# Calculated maximum atomic spin moments for crystals that contain manganese

Here we look at 9 crystals that contain manganese. Their maximum atomic spin moments were calculated with HLE17 in VASP and are given in the table. The geometries were not relaxed in this step, but earlier with PBEsol. The mean atomic mass in the table is not a result of the calculations. It follows directly from the formula.

```json
[
  {"crystal": "Mn3Ga4 (Immm)", "max. spin moment of an atom (μB)": 3.77, "mean atomic mass (u)": 63.4},
  {"crystal": "Mn4Co2SiPb (P-4m2)", "max. spin moment of an atom (μB)": 3.75, "mean atomic mass (u)": 71.6},
  {"crystal": "Mn4Co2SiGe (P-4m2)", "max. spin moment of an atom (μB)": 3.53, "mean atomic mass (u)": 54.8},
  {"crystal": "Mn4Al5Co (P4/mmm)", "max. spin moment of an atom (μB)": 3.29, "mean atomic mass (u)": 41.4},
  {"crystal": "Mn4Al5Ni (P4/mmm)", "max. spin moment of an atom (μB)": 3.28, "mean atomic mass (u)": 41.3},
  {"crystal": "Mn3Fe3Ge2 (Pmmm)", "max. spin moment of an atom (μB)": 3.23, "mean atomic mass (u)": 59.7},
  {"crystal": "La2MnCdO6 (R-3)", "max. spin moment of an atom (μB)": 3.03, "mean atomic mass (u)": 54.1},
  {"crystal": "La2MgMnO6 (R-3)", "max. spin moment of an atom (μB)": 2.95, "mean atomic mass (u)": 45.3},
  {"crystal": "Mn3B4 (Immm)", "max. spin moment of an atom (μB)": 2.77, "mean atomic mass (u)": 29.7}
]
```

Mn3Ga4 has the largest maximum atomic spin moment here, 3.77 μB, while Mn3B4 has the smallest maximum atomic spin moment, 2.77 μB. The maximum atomic spin moment and the mean atomic mass mostly rise together here.

Not every pair fits. Mn4Al5Co has a maximum atomic spin moment of 3.29 μB and Mn3Fe3Ge2 one of 3.23 μB, so the maximum atomic spin moment of Mn4Al5Co is larger, but the mean atomic mass of Mn4Al5Co is lower: 41.4 u, compared with 59.7 u for Mn3Fe3Ge2. Averaged over the 3 crystals that contain cobalt, the maximum atomic spin moment is 3.52 μB. For the rest it is 3.17 μB.